# Crystals that contain sulfur compared by band gaps

The table lists the band gaps of 6 crystals that contain sulfur, calculated with HISS+SOC in the unnamed code. All crystal structures used here come from an earlier relaxation with PBEsol. No calculation is needed for the mean atomic mass, which the formula fixes.

```
crystal,band gap (eV),mean atomic mass (u)
Ba3SeS2 (P-3m1),3.1,92.51
Sr3SeS2 (P-3m1),3.4,67.66
Pb3SeS2 (P-3m1),0.3,127.45
Y2Au2SO3 (Pm),3.5,81.48
Y2Au2S3O (Pm),2.9,85.49
YAuSO (R3m),2.9,83.48
```

Across the table, band gap and mean atomic mass mostly move in opposite directions, a larger band gap usually meaning a lower mean atomic mass. Ba3SeS2 runs against this trend: its band gap is larger than that of YAuSO (3.1 eV against 2.9 eV), yet its mean atomic mass, at 92.51 u, is higher than the 83.48 u of YAuSO. Of all entries, Y2Au2SO3 has the largest band gap, at 3.5 eV, and Pb3SeS2 the smallest, at 0.3 eV.